### Computed Debye temperature, formation energy and longitudinal speed of sound for crystals that contain nitrogen

We calculated the Debye temperature, formation energy and longitudinal speed of sound of 18 crystals that contain nitrogen. The method was PET-MAD-S 1.6, and the runs were done in UPET.

```
crystal      structure  elastic Debye temperature (K)  formation energy (eV/atom)  longitudinal speed of sound (km/s)
YScAlN3           P3m1                         726.13                      -1.742                               8.415
Sc6Al3InN10         Pm                         847.95                      -1.704                               9.331
YScAlN3           C2/c                         750.18                      -1.686                               8.549
YSc2InN4        I4/mmm                         652.85                      -1.541                               7.731
Zr2Nb3N5          R-3m                         518.10                      -1.463                               6.791
Sc2AlGaN4           Cm                         816.71                      -1.462                               8.978
Ba3SrSi4N8          Cm                         355.09                      -1.403                               5.380
Mg2TaN3           C2/m                         676.85                      -1.369                               7.287
Sc3In2N5          C2/m                         650.14                      -1.298                               7.697
Hf2Ti6CN3         C2/m                         523.24                      -1.265                               6.600
Ca2AuN             R3m                         279.87                      -0.887                               4.156
Al3Ga5P4N4          P1                         557.16                      -0.585                               7.205
AlGa2AsN2       C222_1                         520.36                      -0.504                               6.700
WMo2N3              Cm                         589.49                      -0.446                               6.820
AlGaIn4N6         P3m1                         450.90                      -0.382                               6.205
Ge3N4           P6_3/m                         565.95                      -0.190                               7.529
Ge2SnN4          I-42d                         527.88                      -0.004                               6.782
In8Sb3N5            Pm                         198.11                       0.136                               3.563
```

- Put the longitudinal speed of sound next to the formation energy. Where the longitudinal speed of sound is higher, the formation energy is mostly lower.
- Ge3N4 and Ba3SrSi4N8 break the pattern. The longitudinal speed of sound of Ge3N4 is higher: 7.529 km/s against 5.380 km/s. But its formation energy is higher: -0.190 eV/atom against -1.403 eV/atom.
- In the table, In8Sb3N5 has the highest formation energy. That value is 0.136 eV/atom. At the other end sits YScAlN3 (P3m1), with -1.742 eV/atom.